Films with (101) faces and their calculated surface energy, work function and density of states near the Fermi level

What follows is a table of 8 films with (101) faces together with their surface energy, work function and density of states near the Fermi level, each value calculated with r2SCAN in VASP 6.6.1.

```
crystal       crystal structure    film  surface energy (J/m²)  work function (eV)  DOS within 0.2 eV of the Fermi level (states/eV per atom)
Sc2Sb(101)               P4/nmm   3.7 Å                  1.468                 2.3                                                      1.716
Th2Cu(101)               I4/mcm   4.4 Å                  1.262                 3.1                                                      1.049
Ti2Pd(101)               I4/mmm  11.8 Å                  2.200                 3.2                                                      0.924
Nb8Ru(101)               I4/mmm  12.3 Å                  2.619                 3.6                                                      0.917
KNi2Se2(101)             I4/mmm   3.7 Å                  0.348                 4.4                                                      0.804
V5S4(101)                  I4/m   8.8 Å                  1.644                 3.8                                                      0.661
CuO(101)               P4_2/mmc  12.6 Å                  0.819                 5.5                                                      0.583
VO2(101)                 rutile   9.5 Å                  1.039                 5.2                                                      0.273
```

For most pairs of crystals in the table, the one whose density of states near the Fermi level is higher has the smaller work function. One exception is KNi2Se2(101) compared with V5S4(101). Although the density of states near the Fermi level of KNi2Se2(101) is higher, at 0.804 states/eV per atom against 0.661 states/eV per atom, its work function of 4.4 eV is larger than the 3.8 eV of V5S4(101).